### Calculated defect formation energy and maximum shift of a host atom for point defects in crystals that contain tantalum

Each row of the table is one of 14 point defects in crystals that contain tantalum. The columns hold defect formation energy and maximum shift of a host atom. These were obtained from calculations with MACE-MPA-0 in MACE 0.3.16.

```
crystal	crystal structure	defect	defect formation energy (eV)	max. shift of a host atom (Å)
TiTa2NbC4	R3m	Ti-on-Ta antisite (site 2 of 2), cell of 32 atoms	-0.78	0.02
TaNbC2	P4/mmm	Nb-on-Ta antisite, cell of 32 atoms	0.15	0.02
Ta3Sn	Pm-3n	Ta-on-Sn antisite, cell of 32 atoms	0.28	0.03
ZrTa7C8	I4/mmm	Ta vacancy (site 2 of 3), cell of 31 atoms	4.23	0.07
TaW7N8	Pm	N vacancy (site 8 of 8), cell of 31 atoms	1.49	0.10
LuScTa2O8	P2	Lu-on-Ta antisite (site 1 of 2), cell of 24 atoms	3.17	0.21
Sc2TaNbO8	P2	Nb interstitial, cell of 25 atoms	3.02	0.24
TaC	I4/mmm	O interstitial, −1.6% biaxial strain in the (001) plane, cell of 33 atoms	2.94	0.27
Ta	bcc	C interstitial, cell of 33 atoms	-1.18	0.38
TaNb3Sb4	Pmm2	Sb vacancy (site 4 of 4), cell of 31 atoms	2.83	0.61
TaAlSiC	R3m	Ta vacancy, cell of 27 atoms	2.62	0.64
Ta2O5	Cmmm	Ta vacancy, cell of 27 atoms	13.10	1.01
Ba2TiTaO6	P4/mmm	O interstitial, cell of 31 atoms	-1.05	1.05
TaSnS2	P6_3/mmc	C interstitial, cell of 33 atoms	2.49	1.19
```

In this table, the maximum shift of a host atom and the defect formation energy show no clear relation.

Defect energies are given for atoms exchanged with the pure elements. The defects carry no charge.